We calculated the formation energy and elastic constant C33 of 10 crystals that contain tungsten with MACE-MPA-0, running the calculations in MACE 0.3.16. The table gathers the results. The mean atomic mass was not calculated in the usual sense. You can get it from the formula alone.

\begin{tabular}{lrrr}
\hline
crystal & formation energy (eV/atom) & C33 (GPa) & mean atomic mass (u) \\
\hline
TiTaW2 (P4mm) & -0.02 & 233 & 149.1 \\
TaVW2 (P4/mmm) & -0.04 & 444 & 149.9 \\
TaNbW2 (P4/mmm) & -0.07 & 462 & 160.4 \\
HfW2Mo3C6 (P3m1) & -0.11 & 691 & 75.5 \\
TiWTe8 (P422) & -0.25 & 61 & 125.3 \\
NbW4Si9Ge (I4mm) & -0.34 & 555 & 76.9 \\
TiCr2WC2 (P4mm) & -0.35 & 501 & 60.0 \\
TaW2MoN4 (P-3m1) & -0.43 & 793 & 87.6 \\
NbAlW3N5 (P3m1) & -0.51 & 713 & 74.1 \\
HfWMo2N4 (P3m1) & -0.54 & 679 & 76.3 \\
\hline
\end{tabular}

Of all the crystals listed, TaW2MoN4 has the highest elastic constant C33 and TiWTe8 the lowest elastic constant C33, with 793 GPa and 61 GPa. Sort the rows by elastic constant C33 and the formation energy mostly drops as you go, so a higher elastic constant C33 usually means a lower formation energy. HfW2Mo3C6 and TiCr2WC2 run against this tendency. HfW2Mo3C6 has the higher elastic constant C33 of the two (691 GPa and 501 GPa), while its formation energy is higher (-0.11 eV/atom and -0.35 eV/atom). Compare HfW2Mo3C6 and HfWMo2N4. Their elastic constant C33 is almost identical (691 GPa and 679 GPa), while their formation energy differs clearly (-0.11 eV/atom and -0.54 eV/atom).